The table below lists electronic permittivity and birefringence for 6 crystals that contain lanthanum, all calculated with PBE in Quantum ESPRESSO. Structural relaxation preceded these calculations and was done with PBEsol.

| crystal | electronic relative permittivity | birefringence, extraordinary less ordinary index |
|---|---|---|
| La2O3 (P-3m1) | 4.8 | −0.0183 |
| LaAlO3 (I4/mcm) | 4.7 | 0.0322 |
| LaAlO3 (R-3c) | 4.7 | −0.0185 |
| Ba2LaTaO6 (Fm-3m) | 4.6 | 0.0000 |
| LaYCl6 (P-6) | 3.9 | 0.0856 |
| LaCl3 (P6_3/m) | 3.9 | 0.0889 |

Crystals with a higher electronic permittivity tend to have a lower birefringence. Compared with LaAlO3 (R-3c), La2O3 has a higher electronic permittivity, 4.8 against 4.7. Even so, its birefringence of -0.0183 is higher than that of LaAlO3 (R-3c), -0.0185.